## Refractive index, volume per atom and static permittivity of crystals that contain bismuth

We calculated the refractive index, volume per atom and static permittivity of 8 crystals that contain bismuth with PBEsol, using the unnamed plane-wave code, and collected the results in the table.

| crystal | long-wavelength refractive index | volume per atom (Å³) | static relative permittivity |
|---|---|---|---|
| BiO2 (C2/c) | 2.7 | 14.13 | 30.25 |
| SrBiSbO6 (P312) | 2.0 | 15.23 | 10.69 |
| NbBiO4 (I4_1/a) | 2.5 | 13.21 | 38.79 |
| Ba2ScBiO6 (R-3) | 2.3 | 14.52 | 29.31 |
| B3BiO6 (C2) | 1.9 | 11.65 | 8.42 |
| NbBiO4 (P-1) | 2.6 | 13.48 | 50.05 |
| AlBiS3 (R3c) | 3.3 | 20.94 | 30.58 |
| RbBiF6 (R-3) | 1.5 | 17.46 | 6.74 |

In most cases a crystal with a higher static permittivity than another also has a higher refractive index. One pair that goes against it is NbBiO4 (I4_1/a) (static permittivity 38.79, refractive index 2.5) and BiO2 (static permittivity 30.25, refractive index 2.7). NbBiO4 (I4_1/a) has the higher static permittivity, yet its refractive index is lower. NbBiO4 (P-1) and AlBiS3 also break the trend. Of the two, NbBiO4 (P-1) has the higher static permittivity, 50.05 compared with 30.58, yet its refractive index, 2.6, is lower than that of AlBiS3, 3.3. The refractive index ranges from 1.5 for RbBiF6 up to 3.3 for AlBiS3.